# Densities of states near the Fermi level for a set of crystals of three elements

Table contents: densities of states near the Fermi level of 20 crystals of three elements, from PBEsol calculations performed with GPAW 26.7.0. Geometries were taken from a preceding PBE relaxation. Mean atomic mass is determined by the formula and was not computed.

```
crystal	DOS within 0.2 eV of the Fermi level (states/eV per atom)	mean atomic mass (u)
Ga2SbP (P3m1)	0.055	73.05
Al5CuW2 (P4/mmm)	0.125	70.77
Si2GeC (Pmm2)	0.127	35.20
CuAgSn2 (P-3m1)	0.360	102.21
TaBrN (Cmmm)	0.449	91.62
ZrNbN2 (P4/mmm)	0.453	53.04
InPd4Ge (P-6m2)	0.458	102.19
ZrRuC (P-62m)	0.508	68.10
MoSeO6 (P4/mmm)	0.525	33.86
NbVTe5 (Amm2)	0.535	111.69
TiNbO4 (Cmmm)	0.575	34.13
Mn2BrN (R-3m)	0.620	50.95
PdReAs (P-62m)	0.789	122.52
Hf2NbSe6 (Immm)	0.795	102.63
PdIr4Si (P-6m2)	0.861	150.56
CsV2P2 (I4/mmm)	0.941	59.35
Mn6GePb (P4/mmm)	1.021	76.18
Co7SiGe (P3m1)	1.213	57.03
MnCo2Pd (P4mm)	1.266	69.81
Sr3Mg2Zr3 (P-4m2)	1.303	73.14
```

Among the listed crystals, density of states near the Fermi level is highest for Sr3Mg2Zr3 (1.303 states/eV per atom) and lowest for Ga2SbP (0.055 states/eV per atom). The data give no consistent trend linking mean atomic mass to density of states near the Fermi level.